# Table of band gaps across crystals that contain arsenic

For 10 crystals that contain arsenic we calculated the band gaps with mTASK, using VASP 6.6.1. The results are collected in the table below. Keep in mind that the geometries come from an earlier relaxation with PBEsol. The mean atomic mass is listed for reference only. It is taken from the formula and was not calculated.

<table>
<tr><th>crystal</th><th>structure</th><th>band gap (eV)</th><th>mean atomic mass (u)</th></tr>
<tr><td>ZnAlAsS</td><td>R3m</td><td>2.92</td><td>49.8</td></tr>
<tr><td>Ga2AgAsSeS</td><td>C222_1</td><td>1.21</td><td>72.2</td></tr>
<tr><td>Zn2GeSnAs4</td><td>I-4</td><td>0.99</td><td>77.7</td></tr>
<tr><td>Zn3Al3AsP2S3</td><td>Cm</td><td>3.47</td><td>42.5</td></tr>
<tr><td>Ga2AgAsSe2</td><td>I-4m2</td><td>0.96</td><td>80.0</td></tr>
<tr><td>Zn4Ge2SnPbAs8</td><td>C2</td><td>0.52</td><td>83.3</td></tr>
<tr><td>LiMgAs</td><td>half-Heusler</td><td>2.66</td><td>35.4</td></tr>
<tr><td>Zn3Al3As2PS3</td><td>Cm</td><td>3.21</td><td>46.2</td></tr>
<tr><td>Ga2AgAsS2</td><td>I-4m2</td><td>1.36</td><td>64.4</td></tr>
<tr><td>Li2Mg2BiAs</td><td>P-4m2</td><td>1.75</td><td>57.7</td></tr>
</table>

The band gap spans a range from 0.52 eV for Zn4Ge2SnPbAs8 up to 3.47 eV for Zn3Al3AsP2S3. The table shows an inverse tendency between mean atomic mass and band gap. A higher mean atomic mass mostly comes with a smaller band gap.

When Zn3Al3As2PS3 and LiMgAs are compared, the tendency is reversed: Zn3Al3As2PS3 has the higher mean atomic mass, 46.2 u against 35.4 u, yet its band gap is larger, 3.21 eV against 2.66 eV. Group the rows into the 3 crystals that contain aluminium and the rest. The first group has a mean band gap of 3.20 eV, the second a mean of 1.35 eV.